### Crystals of space group Pmn2_1: calculated formation energy and maximum zone-centre phonon frequency without LO shift

For 9 crystals of space group Pmn2_1, we calculated the formation energy and maximum zone-centre phonon frequency without LO shift with r2SCAN, using the unnamed code, and the results are collected in the table below.

\begin{tabular}{lrr}
\hline
crystal & formation energy (eV/atom) & max. phonon at Γ, no LO shift (cm⁻¹) \\
\hline
Cu3PS4 & -0.39 & 496.96 \\
Al2PN & -0.89 & 636.14 \\
In2PN & -0.09 & 508.65 \\
VSnO4 & -2.12 & 760.17 \\
FeTeS & -0.21 & 350.28 \\
GaAlN2 & -1.14 & 733.56 \\
TiWN & -0.91 & 615.33 \\
HgCdSe2 & -0.50 & 183.76 \\
ZrTiSi2 & -0.88 & 430.69 \\
\hline
\end{tabular}

Of all the entries, In2PN reaches the highest formation energy, -0.09 eV/atom, whereas VSnO4 shows the lowest, -2.12 eV/atom. Crystals with a higher maximum zone-centre phonon frequency without LO shift tend to have a lower formation energy. Compare In2PN with HgCdSe2. The maximum zone-centre phonon frequency without LO shift is higher for In2PN (508.65 cm⁻¹ against 183.76 cm⁻¹), but the formation energy of In2PN is higher (-0.09 eV/atom against -0.50 eV/atom).